## Fermi velocity and density of states near the Fermi level of crystals of three elements

Below, Fermi velocity and density of states near the Fermi level for 12 crystals of three elements. All of it was calculated in SIESTA at the PBEsol level. The atoms sit where a prior r2SCAN relaxation put them.

```
crystal            mean Fermi velocity (×10⁵ m/s)  DOS within 0.2 eV of the Fermi level (states/eV per atom)
Cu2AgAu (I4/mmm)                           11.456                                                      0.285
TiNbN2 (P4/mmm)                             7.599                                                      0.471
ScInAu2 (Heusler)                           7.217                                                      0.452
W2SiGe (Cmmm)                               6.592                                                      0.665
CuPt2W (P4/mmm)                             5.842                                                      0.444
InNi2Au (F-43m)                             5.194                                                      0.671
CoPtO2 (R-3m)                               5.126                                                      0.228
Hg2SeS (R-3m)                               5.007                                                      0.460
VMoB2 (Amm2)                                4.476                                                      0.459
TiVB2 (Amm2)                                3.675                                                      0.469
YNiC2 (Amm2)                                3.459                                                      0.338
Ni2AuBi (F-43m)                             3.387                                                      0.889
```

Plot density of states near the Fermi level against Fermi velocity for this set and you get a scatter without an obvious trend. The Fermi velocity barely separates InNi2Au (5.194 ×10⁵ m/s) from CoPtO2 (5.126 ×10⁵ m/s). The density of states near the Fermi level does: 0.671 states/eV per atom against 0.228 states/eV per atom. The 3 crystals that contain nickel have a mean density of states near the Fermi level of 0.633 states/eV per atom. For the others it is 0.437 states/eV per atom. The density of states near the Fermi level spans from CoPtO2, at 0.228 states/eV per atom, to Ni2AuBi, at 0.889 states/eV per atom.